## A table of density and volume per atom for crystals that contain strontium

For 14 crystals that contain strontium, density and volume per atom were computed with the chgnet package at the CHGNet 0.3.0 level and are collected below. Unlike the other columns, the mean atomic mass comes from the formula alone.

| crystal | mean atomic mass (u) | density (g/cm³) | volume per atom (Å³) |
|---|---|---|---|
| Sr2ScVO6 (I4/m) | 37 | 4.834 | 12.611 |
| SrZrAl2O6 (Imm2) | 33 | 5.122 | 10.661 |
| Sr2MnO4 (I4/mmm) | 42 | 5.199 | 13.421 |
| Sr2TiCoO6 (P4/mmm) | 38 | 5.298 | 11.849 |
| BaSrTi2O6 (Pm) | 42 | 5.335 | 12.969 |
| SrCrInO4 (I4mm) | 45 | 5.853 | 12.906 |
| SrCd2O3 (Cmmm) | 60 | 5.929 | 16.824 |
| SrRuO3 (cubic perovskite) | 47 | 6.218 | 12.640 |
| Sr3HfSnO7 (I4mm) | 56 | 6.256 | 14.864 |
| SrCo2As2 (I4/mmm) | 71 | 6.368 | 18.532 |
| Sr2HfO4 (I4/mmm) | 60 | 6.380 | 15.531 |
| Sr3ZrHf2O9 (P4/mmm) | 57 | 6.563 | 14.423 |
| Sr2HfSnO6 (P4/mmm) | 57 | 6.703 | 14.082 |
| Ba2SrHf3O9 (P4/mmm) | 69 | 7.865 | 14.663 |

We find the smallest volume per atom for SrZrAl2O6, 10.661 Å³, and the largest for SrCo2As2, 18.532 Å³. In general, volume per atom and mean atomic mass rise together in this set. An exception is Sr2MnO4, whose volume per atom of 13.421 Å³ exceeds that of SrRuO3 (12.640 Å³), yet whose mean atomic mass (42 u) is lower than that of SrRuO3 (47 u).